### Electron affinity, surface energy, ionisation energy and band gap computed for films that contain cadmium

The following data cover 11 films that contain cadmium. For each crystal they give the electron affinity, surface energy, ionisation energy and band gap, calculated with PBEsol in GPAW.

```
crystal           crystal structure   film  electron affinity (eV)  surface energy (J/m²)  ionisation energy (eV)  band gap (eV)
ZnCd2Te3(100)                 I-4m2  4.5 Å                    3.32                   0.25                    5.30           1.98
Rb2CdCl4(100)                I4/mmm  5.2 Å                    2.83                   0.13                    6.38           3.55
CdHg2S3(11-20)                 P3m1  6.2 Å                    4.50                   0.35                    5.63           1.13
MgCd2Se3(100)                 I-4m2  8.6 Å                    4.19                   0.39                    5.90           1.71
CdGeN2(11-20)                  P3m1  6.6 Å                    4.99                   0.76                    5.23           0.24
CdHg2Se3(11-20)                P3m1  8.7 Å                    4.64                   0.24                    5.43           0.79
ZnCdHgTe3(100)                 Imm2  6.7 Å                    3.86                   0.28                    5.06           1.19
CdPbS2(10-10)                  R-3m  5.8 Å                    4.03                   0.51                    5.08           1.06
ZnCd2SeS2(100)                I-4m2  6.1 Å                    4.07                   0.45                    5.61           1.54
Cd2HgSeS2(11-20)               P3m1  8.4 Å                    4.55                   0.32                    5.75           1.20
ZrCdN2(10-10)                  R-3m  3.8 Å                    4.34                   1.46                    4.53           0.19
```

At 3.55 eV, the band gap of Rb2CdCl4(100) is the largest in the set. At 0.19 eV, that of ZrCdN2(10-10) is the smallest. Where the band gap is larger, the electron affinity is usually smaller. MgCd2Se3(100) runs against this tendency when compared with ZnCdHgTe3(100). Its band gap is larger, with 1.71 eV as opposed to 1.19 eV. Its electron affinity, however, is larger, with 4.19 eV as opposed to 3.86 eV.